The table lists the maximum atomic spin moment, maximum zone-centre phonon frequency without LO shift and minimum optical phonon frequency of 6 crystals of three elements, calculated with PBE in Quantum ESPRESSO. Mean atomic mass follows from the formula alone and is not a result of the calculations.

```
crystal     structure  mean atomic mass (u)  max. spin moment of an atom (μB)  max. phonon at Γ, no LO shift (cm⁻¹)  min. optical phonon at Γ (cm⁻¹)
MnCdSe2           R3m                    81                               4.2                                   204                             40.1
MgMnO2           P3m1                    28                               3.9                                   497                            117.1
MnInNi2       Heusler                    72                               3.5                                   216                            147.2
NbMnO4          I-4m2                    35                               3.3                                   576                            109.3
MnGeSn         P4/nmm                    82                               2.9                                   204                            -33.1
CoMoSi   half-Heusler                    61                               0.3                                   318                            260.4
```

For most crystals, the higher the mean atomic mass, the lower the maximum zone-centre phonon frequency without LO shift. NbMnO4 and MgMnO2 go against this. NbMnO4 has the higher mean atomic mass (35 u against 28 u), yet its maximum zone-centre phonon frequency without LO shift, 576 cm⁻¹, is higher than that of MgMnO2, 497 cm⁻¹. In the table, a negative phonon frequency stands for an imaginary one. Such a mode shows that the structure is unstable as given.